**Calculated transverse speed of sound, minimum optical phonon frequency and Poisson's ratio of crystals that contain selenium**

In this experiment the transverse speed of sound, minimum optical phonon frequency and Poisson's ratio of 6 crystals that contain selenium were computed with PET-OMat-S, and UPET was used for all runs. The table collects the results.

```
crystal	structure	transverse speed of sound (km/s)	min. optical phonon at Γ (cm⁻¹)	Poisson's ratio
CrCdSe2	R3m	1.2	31	0.4314
NaGaHg2Se3S	Cm	1.5	17	0.3521
AlCdSbSe	R3m	2.1	40	0.3012
SnPb4Se5	I4/mmm	1.7	-52	0.2773
MgGa2Se4	I-42m	2.1	81	0.2660
LuTlSe2	R-3m	1.7	37	0.2584
```

The minimum optical phonon frequency spans from -52 cm⁻¹ for SnPb4Se5 to 81 cm⁻¹ for MgGa2Se4. Crystals with a higher transverse speed of sound tend to have a higher minimum optical phonon frequency as well. The transverse speed of sound of SnPb4Se5 is higher than that of CrCdSe2, 1.7 km/s compared with 1.2 km/s, and still its minimum optical phonon frequency is lower: -52 cm⁻¹ for SnPb4Se5, 31 cm⁻¹ for CrCdSe2.

A remark on reading the table: imaginary phonon frequencies are written as negative numbers. If one occurs, the structure cannot be stable in this form.